Germanium-doped crystals with their calculated distance to the site's neighbours and change in volume per atom

The table lists the distance to the site's neighbours and change in volume per atom of 15 germanium-doped crystals. All values were calculated with PET-MAD-S 1.6 in UPET.

```json
[
  {"crystal": "CuPN2", "crystal structure": "I-42d", "defect": "Ge-doped, cell of 32 atoms", "mean distance to neighbours (Å)": 2.1939, "change in volume (%)": 5.96},
  {"crystal": "AlGaBi2", "crystal structure": "P-4m2", "defect": "Ge-doped, cell of 32 atoms", "mean distance to neighbours (Å)": 2.7801, "change in volume (%)": 0.45},
  {"crystal": "NiPt3Si4", "crystal structure": "Pm", "defect": "Ge-doped, cell of 32 atoms", "mean distance to neighbours (Å)": 2.5223, "change in volume (%)": 0.56},
  {"crystal": "Al4PN3", "crystal structure": "P3m1", "defect": "Ge-doped, cell of 32 atoms", "mean distance to neighbours (Å)": 2.4082, "change in volume (%)": 0.00},
  {"crystal": "In4SbAs2P", "crystal structure": "P3m1", "defect": "Ge-doped, cell of 32 atoms", "mean distance to neighbours (Å)": 2.5963, "change in volume (%)": 0.48},
  {"crystal": "Sc3GaIn2N6", "crystal structure": "P3m1", "defect": "Ge-doped, cell of 36 atoms", "mean distance to neighbours (Å)": 2.0890, "change in volume (%)": -1.33},
  {"crystal": "ZnSiSb2", "crystal structure": "R3m", "defect": "Ge-doped, cell of 52 atoms", "mean distance to neighbours (Å)": 2.7237, "change in volume (%)": 0.28},
  {"crystal": "ZnSiN2", "crystal structure": "R3m", "defect": "Ge-doped, cell of 28 atoms", "mean distance to neighbours (Å)": 1.7601, "change in volume (%)": 1.45},
  {"crystal": "ZnAlPt6", "crystal structure": "P4/mmm", "defect": "Ge-doped, cell of 32 atoms", "mean distance to neighbours (Å)": 2.7542, "change in volume (%)": 0.15},
  {"crystal": "BaBiO3", "crystal structure": "R-3", "defect": "Ge-doped, cell of 30 atoms", "mean distance to neighbours (Å)": 1.9428, "change in volume (%)": -4.64},
  {"crystal": "Cu2HgSiSe4", "crystal structure": "I-4", "defect": "Ge-doped, cell of 32 atoms", "mean distance to neighbours (Å)": 2.4143, "change in volume (%)": 0.78},
  {"crystal": "GaInAs2", "crystal structure": "P-4m2", "defect": "Ge-doped, cell of 32 atoms", "mean distance to neighbours (Å)": 2.4800, "change in volume (%)": -0.88},
  {"crystal": "ZnAl2", "crystal structure": "Immm", "defect": "Ge-doped, cell of 27 atoms", "mean distance to neighbours (Å)": 2.8434, "change in volume (%)": 0.54},
  {"crystal": "AlBN2", "crystal structure": "P3m1", "defect": "Ge-doped, −1% biaxial strain in the (0001) plane, cell of 36 atoms", "mean distance to neighbours (Å)": 1.8622, "change in volume (%)": 1.28},
  {"crystal": "Al3In3Sb5As", "crystal structure": "Pmm2", "defect": "Ge-doped, cell of 24 atoms", "mean distance to neighbours (Å)": 2.6079, "change in volume (%)": -1.30}
]
```

The distance to the site's neighbours is largest for Ge-doped ZnAl2, at 2.8434 Å, and smallest for Ge-doped ZnSiN2, at 1.7601 Å. The change in volume per atom does not follow the distance to the site's neighbours in any consistent way here.